Each of the 13 point defects in crystals that contain nitrogen in the table was calculated with PBEsol using GPAW, and the columns give their density of states near the Fermi level and defect formation energy.

```
crystal    crystal structure                                                               defect  DOS within 0.4 eV of the Fermi level (states/eV per atom)  defect formation energy (eV)
Zr3Hf2N5                C2/m                            N vacancy (site 3 of 3), cell of 29 atoms                                                      0.337                         3.474
WN                   WC type  N vacancy, +1% biaxial strain in the (0001) plane, cell of 35 atoms                                                      0.462                        -0.559
Ta2Nb3CN4                 Cm                                     H interstitial, cell of 31 atoms                                                      0.241                         0.018
Ba2N                    R-3m                                          N vacancy, cell of 35 atoms                                                      0.654                         0.576
Hf3C2N                I4/mmm                                          C vacancy, cell of 29 atoms                                                      0.222                         1.460
Ti3Zn3N                Fd-3m                           Zn vacancy (6-fold site), cell of 27 atoms                                                      0.767                         1.714
ZrTi3N4                Pm-3m                                         Zr vacancy, cell of 31 atoms                                                      0.397                         4.101
NbCr2MoN2               P4mm            N vacancy (next to 1 Cr, 4 Mo and 1 Nb), cell of 23 atoms                                                      0.498                         1.014
Na2BrN                 P-6m2                                    He interstitial, cell of 33 atoms                                                      0.310                         0.308
Ti2VCN2                 P3m1                           Ti vacancy (next to 6 N), cell of 23 atoms                                                      0.349                         3.901
HfTi3CN                 Amm2                                    C-on-N antisite, cell of 24 atoms                                                      0.580                         2.234
W2MoN3                 P-6m2                                         Mo vacancy, cell of 23 atoms                                                      0.451                        -0.721
ZrHfTiN3                P3m1                  N vacancy (next to 3 Ti and 3 Zr), cell of 23 atoms                                                      0.379                         3.190
```

If the crystals are sorted by defect formation energy, their density of states near the Fermi level shows no clear pattern. Of the crystals listed, the Zn vacancy in Ti3Zn3N has the highest density of states near the Fermi level, 0.767 states/eV per atom, and the C vacancy in Hf3C2N the lowest, 0.222 states/eV per atom.

The defects considered here are neutral, and their energies refer to atoms exchanged with the pure elements.